## Crystals of four elements compared by densities of states near the Fermi level

Values for densities of states near the Fermi level of 14 crystals of four elements come from r2SCAN calculations run in VASP. Mean atomic masses are from the formulas, not from the runs.

| crystal | structure | mean atomic mass (u) | DOS within 0.2 eV of the Fermi level (states/eV per atom) |
|---|---|---|---|
| Zn2PbSbP | P4mm | 98 | 0.330 |
| NbWAs2P2 | Cm | 81 | 0.439 |
| SrMnAuAs2 | I-4m2 | 98 | 0.255 |
| Mg2CuCl2O2 | I4/mmm | 31 | 0.120 |
| Zr3VC2N2 | R3m | 47 | 0.344 |
| TiTaCo5Ru | Pmm2 | 78 | 0.963 |
| ZrSi3Ge2C2 | P3m1 | 43 | 0.250 |
| Zr2V2C3N | R-3m | 42 | 0.511 |
| GaAuBrN | R3m | 90 | 0.317 |
| Fe2NiPtB4 | Pm | 51 | 0.332 |
| AlGaSbN | P3m1 | 58 | 0.232 |
| ZrHf2MoN4 | P4mm | 75 | 0.405 |
| ZrCuSiP | P4/nmm | 53 | 0.151 |
| ZrMo2CN2 | P3m1 | 54 | 0.481 |

Sorting by the mean atomic mass does not sort the density of states near the Fermi level in any clear way. TiTaCo5Ru has the highest density of states near the Fermi level (0.963 states/eV per atom), Mg2CuCl2O2 the lowest (0.120 states/eV per atom).